### Calculated band gaps of crystals of space group I-4m2

In this round I calculated band gaps for 11 crystals of space group I-4m2 using VASP 6.6.1 with r2SCAN, and I list the values here. I did not relax the structures in this step. They come from an earlier relaxation with PBEsol. The mean atomic mass column is taken from the formulas and not from any of the runs.

\begin{tabular}{lrr}
\hline
crystal & mean atomic mass (u) & band gap (eV) \\
\hline
Mn2HgTe3 & 115.5 & 0.365 \\
AlIn2Sb3 & 103.7 & 0.702 \\
SrLiMnAs2 & 59.9 & 0.000 \\
Al3Ga4BiAs6 & 72.7 & 0.616 \\
Si9Pb & 46.0 & 0.183 \\
Si3GeC2 & 30.2 & 0.000 \\
InSn & 116.8 & 0.000 \\
AlIn2Sb2As & 95.8 & 0.515 \\
NbRuO4 & 43.0 & 0.000 \\
AlGa2Sb3 & 88.6 & 0.813 \\
LaLuV2O8 & 45.3 & 3.262 \\
\hline
\end{tabular}

The mean atomic mass of Si9Pb, 46.0 u, is close to that of LaLuV2O8, 45.3 u. The band gap is not, since I get 0.183 eV and 3.262 eV. As far as these results go, there is no clear link between mean atomic mass and band gap. I should add that these calculations say nothing about whether every one of these crystals can be made. Some exist only on paper.